Each row of the table belongs to one of 13 point defects in crystals that contain yttrium and gives maximum atomic spin moment and change in volume per atom, calculated with PBE in VASP.

```json
[
  {"crystal": "YMn2O4", "crystal structure": "C2/c", "defect": "25% Fe", "max. spin moment of an atom (μB)": 4.4, "change in volume (%)": -1.305},
  {"crystal": "ErYFe4", "crystal structure": "F-43m", "defect": "Lu-doped, cell of 24 atoms", "max. spin moment of an atom (μB)": 2.4, "change in volume (%)": -0.391},
  {"crystal": "YPtSb", "crystal structure": "half-Heusler", "defect": "25% V", "max. spin moment of an atom (μB)": 2.0, "change in volume (%)": -3.673},
  {"crystal": "YF3", "crystal structure": "Pnma", "defect": "25% Ti", "max. spin moment of an atom (μB)": 0.9, "change in volume (%)": -5.002},
  {"crystal": "YTaO4", "crystal structure": "C2/c", "defect": "25% Ti", "max. spin moment of an atom (μB)": 0.9, "change in volume (%)": -3.587},
  {"crystal": "Y2O3", "crystal structure": "Ia-3", "defect": "Ti-doped, cell of 40 atoms", "max. spin moment of an atom (μB)": 0.8, "change in volume (%)": -1.780},
  {"crystal": "Y3TaO7", "crystal structure": "Cmcm", "defect": "16.7% Zr", "max. spin moment of an atom (μB)": 0.5, "change in volume (%)": -2.592},
  {"crystal": "CsCaYTe3", "crystal structure": "Cmcm", "defect": "Bi-doped, cell of 36 atoms", "max. spin moment of an atom (μB)": 0.3, "change in volume (%)": 0.358},
  {"crystal": "YScAl4N6", "crystal structure": "Cm", "defect": "8.33% C", "max. spin moment of an atom (μB)": 0.3, "change in volume (%)": 1.121},
  {"crystal": "Y2Si2O7", "crystal structure": "C2/m", "defect": "25% Ga", "max. spin moment of an atom (μB)": 0.2, "change in volume (%)": 3.720},
  {"crystal": "Y2Sc2AlN5", "crystal structure": "Cm", "defect": "16.7% Pb", "max. spin moment of an atom (μB)": 0.2, "change in volume (%)": 2.286},
  {"crystal": "YNbSi2O8", "crystal structure": "I-4m2", "defect": "25% Ga", "max. spin moment of an atom (μB)": 0.1, "change in volume (%)": 3.595},
  {"crystal": "LuY2ScO6", "crystal structure": "R3", "defect": "Ca-doped, cell of 40 atoms", "max. spin moment of an atom (μB)": 0.1, "change in volume (%)": 0.237}
]
```

The change in volume per atom is largest for Y2Si2O7 with 25% Ga (3.720 %) and smallest for YF3 with 25% Ti (-5.002 %). In most cases, the maximum atomic spin moment is smaller where the change in volume per atom is larger.

YMn2O4 with 25% Fe runs against this: its change in volume per atom is larger than that of YF3 with 25% Ti (-1.305 % against -5.002 %), yet its maximum atomic spin moment, 4.4 μB, is larger than the 0.9 μB of YF3 with 25% Ti. Lu-doped ErYFe4 and Y3TaO7 with 16.7% Zr also go against the tendency. The change in volume per atom of Lu-doped ErYFe4 is larger, -0.391 % compared with -2.592 %, but the maximum atomic spin moment of Lu-doped ErYFe4 is larger, 2.4 μB compared with 0.5 μB.